### Data set: crystals of two elements and their band gaps

This exercise uses calculated data for 11 crystals of two elements. The table gives band gaps, obtained with revPBE+D4 in VASP 6.6.1. The mean atomic mass is not a calculated result. It follows directly from the chemical formula.

```
crystal	structure	mean atomic mass (u)	band gap (eV)
NaCl	CsCl type	29.2	4.22
NiO	rock salt	37.3	2.66
ZnS	wurtzite	48.7	2.41
CeO2	fluorite	57.4	1.93
ZnSe	zinc blende	72.2	1.46
SnSe	rock salt	98.8	0.70
NbTe	WC type	110.3	0.00
HgS	zinc blende	116.3	0.00
CdTe	rock salt	120.0	0.00
HgSe	zinc blende	139.8	0.00
BiTe	rock salt	168.3	0.00
```

Consider only the 3 crystals that contain tellurium. Their mean band gap comes to 0.00 eV. The remaining crystals give a mean of 1.67 eV. Next we compare the mean atomic mass with the band gap. Crystals with a higher mean atomic mass mostly have a smaller band gap.